## Calculated surface energy and mean nearest-neighbour distance of films that contain silver

For 9 films that contain silver, the following table gives the surface energy and mean nearest-neighbour distance. All values were calculated with SevenNet-0, using SevenNet 0.13.0.

| crystal | crystal structure | film | surface energy (J/m²) | mean nearest-neighbour distance (Å) |
|---|---|---|---|---|
| AgAu2(0001) | CdI2 type | 21.1 Å | 0.525 | 2.92 |
| Li2AgF6(100) | P4_2/mnm | 9.5 Å | 0.255 | 1.95 |
| Ag2HgGeSe4(100) | I-42m | 11.8 Å | 0.262 | 2.48 |
| LiAg(110) | CsCl type | 6.7 Å | 0.537 | 2.70 |
| GaAgSbCl(11-20) | R3m | 6.5 Å | 0.188 | 2.50 |
| AgInTe2(110) | I-42d | 9.1 Å | 0.208 | 2.77 |
| ScAgS2(11-20) | R3m | 7.4 Å | 0.477 | 2.47 |
| AgAu(11-20) | R-3m | 8.8 Å | 0.869 | 2.87 |
| AgTe2Se(100) | I4/mmm | 11.7 Å | 0.127 | 2.82 |

The surface energy and the mean nearest-neighbour distance of these crystals do not appear to be related in any clear way. Of all the crystals listed, AgAu(11-20) has the highest surface energy (0.869 J/m²) and AgTe2Se(100) the lowest (0.127 J/m²).